Results for point defects in crystals that contain germanium: outward shift of the neighbours and maximum gap near the Fermi level

We calculate outward shift of the neighbours and maximum gap near the Fermi level for 12 point defects in crystals that contain germanium with r2SCAN+rVV10, running the unnamed code, and list the results below.

| crystal | crystal structure | defect | mean outward shift of neighbours (Å) | max. gap near the Fermi level (eV) |
|---|---|---|---|---|
| Ge3SnSe2S2 | Pm | Sn-on-Ge antisite (site 4 of 4), cell of 32 atoms | 0.09 | 1.054 |
| Ge2SnO6 | C2 | O vacancy (site 3 of 3), cell of 35 atoms | −0.24 | 3.055 |
| GeSb2S4 | R3m | Ge-on-Sb antisite (site 1 of 2), cell of 28 atoms | −0.02 | 0.439 |
| SiGe2Sn | P-4m2 | Ge-on-Sn antisite, cell of 32 atoms | −0.13 | 0.325 |
| Ge2Sb4Te7Se | Cm | Se-on-Ge antisite (site 2 of 2), cell of 28 atoms | 0.30 | 0.210 |
| GeSb4Te7 | P-3m1 | Ge-on-Sb antisite (site 1 of 2), cell of 36 atoms | −0.07 | 0.292 |
| GeSnSeS | Pm | S-on-Se antisite (next to 2 Ge and 1 Sn), cell of 32 atoms | −0.08 | 0.856 |
| Ge3I5Br | P3m1 | I vacancy (site 2 of 5), cell of 35 atoms | −0.32 | 0.660 |
| GeBi4Te7 | P-3m1 | Te-on-Bi antisite (site 1 of 2), cell of 36 atoms | −0.05 | 0.646 |
| Ge4Sb2Te7 | R-3m | Ge vacancy (site 2 of 2), cell of 51 atoms | −0.01 | 0.390 |
| Ge2Sn2Se3S | Pm | Ge vacancy (site 2 of 4), cell of 31 atoms | 0.13 | 0.967 |
| Sc2Ge2Te5 | P-3m1 | Ge vacancy, cell of 35 atoms | 0.01 | 0.908 |

For the outward shift of the neighbours, the Se-on-Ge antisite in Ge2Sb4Te7Se leads the table with 0.30 Å, and the I vacancy in Ge3I5Br comes last with −0.32 Å. Comparing the maximum gap near the Fermi level with the outward shift of the neighbours across the table reveals no clear pattern.